Using PET-OMAD-S within UPET, we calculated the Young's modulus, Poisson's ratio, maximum zone-centre phonon frequency without LO shift and elastic constant C12 of 8 crystals that contain sodium. The results are collected in the table.

```
crystal     structure  Young's modulus (GPa)  Poisson's ratio  max. phonon at Γ, no LO shift (cm⁻¹)  C12 (GPa)
CsNa2        P6_3/mmc                      6            0.272                                119.57        3.8
Na3Sb           Fm-3m                     28            0.284                                163.47       19.8
NaBr        rock salt                     31            0.252                                135.35        8.7
NaGaSi         P4/nmm                     39            0.322                                292.23       43.0
NaSrAs   half-Heusler                     41            0.271                                156.78       16.2
NaZnAs         P4/nmm                     57            0.261                                223.07       17.9
NaGaSe2          R-3m                     62            0.275                                235.84       42.6
NaPN2           I-42d                    216            0.236                               1079.73       37.2
```

Of all entries, NaGaSi shows the highest elastic constant C12, 43.0 GPa, whereas the elastic constant C12 of CsNa2, 3.8 GPa, is the lowest. Crystals with a higher maximum zone-centre phonon frequency without LO shift tend to have a higher elastic constant C12. This tendency is not without exceptions. Although NaZnAs has the higher maximum zone-centre phonon frequency without LO shift (223.07 cm⁻¹ against 163.47 cm⁻¹ for Na3Sb), its elastic constant C12 of 17.9 GPa is lower than that of Na3Sb, 19.8 GPa.